**Table of point defects in crystals that contain ruthenium with density of states near the Fermi level and substitution energy**

Below are 7 point defects in crystals that contain ruthenium. The columns give their density of states near the Fermi level and substitution energy. These values come from r2SCAN calculations in VASP 6.6.1.

```
crystal    crystal structure                      defect  DOS within 0.4 eV of the Fermi level (states/eV per atom)  substitution energy (eV)
Ba2ZrRuO6             P4/mmm  Cs-doped, cell of 40 atoms                                                       0.19                       3.9
Ru2B3               P6_3/mmc  Ga-doped, cell of 40 atoms                                                       0.23                       2.1
TiRu               CsCl type  Fe-doped, cell of 32 atoms                                                       0.26                       1.3
Al3Rh2Ru              P4/mmm  In-doped, cell of 24 atoms                                                       0.29                       2.0
Sr2RuO4               I4/mmm  Cl-doped, cell of 35 atoms                                                       0.47                       1.3
CaRu4Sn6               I-42m  Bi-doped, cell of 33 atoms                                                       0.57                       0.3
TaNbRu6               P4/mmm  Ir-doped, cell of 32 atoms                                                       1.05                      -0.8
```

The substitution energy mostly falls as the density of states near the Fermi level grows. A few crystals may break this pattern. In-doped Al3Rh2Ru and Fe-doped TiRu go against this tendency. In-doped Al3Rh2Ru has the higher density of states near the Fermi level, 0.29 states/eV per atom against 0.26 states/eV per atom. Yet its substitution energy is higher, 2.0 eV against 1.3 eV. Defects are taken as neutral. The reference for exchanged atoms is the pure elements.